## Computed minimum optical phonon frequency, density, formation energy and Debye temperature of selected crystals of space group C2/m

We computed the minimum optical phonon frequency, density, formation energy and Debye temperature of 10 crystals of space group C2/m with SevenNet-l3i5 in SevenNet 0.13.0. The values are listed below.

| crystal | min. optical phonon at Γ (cm⁻¹) | density (g/cm³) | formation energy (eV/atom) | elastic Debye temperature (K) |
|---|---|---|---|---|
| Fe9CoPt2 | 24 | 10.37 | -0.14 | 271 |
| Ta2Nb2CrN5 | 36 | 10.62 | -0.81 | 371 |
| Cd4PbS5 | 44 | 6.16 | -0.51 | 247 |
| Hf4ZnPt | 49 | 13.60 | -0.48 | 182 |
| NiCuPd2Sn4 | 50 | 8.65 | -0.32 | 171 |
| Sr2RuSnO6 | 77 | 6.14 | -1.96 | 394 |
| CoPd2Rh | 96 | 10.87 | 0.11 | 341 |
| CoNi2Rh | 106 | 9.95 | 0.07 | 464 |
| Ti2TaVC4 | 125 | 7.62 | -0.75 | 717 |
| Ca2Ge3O8 | 126 | 4.49 | -2.16 | 511 |

In most cases, a higher minimum optical phonon frequency goes together with a higher Debye temperature. The trend does not hold for NiCuPd2Sn4 and Fe9CoPt2. Although NiCuPd2Sn4 has the higher minimum optical phonon frequency of the two (50 cm⁻¹ against 24 cm⁻¹), its Debye temperature is lower than that of Fe9CoPt2 (171 K against 271 K). The Debye temperature ranges from 171 K for NiCuPd2Sn4 to 717 K for Ti2TaVC4.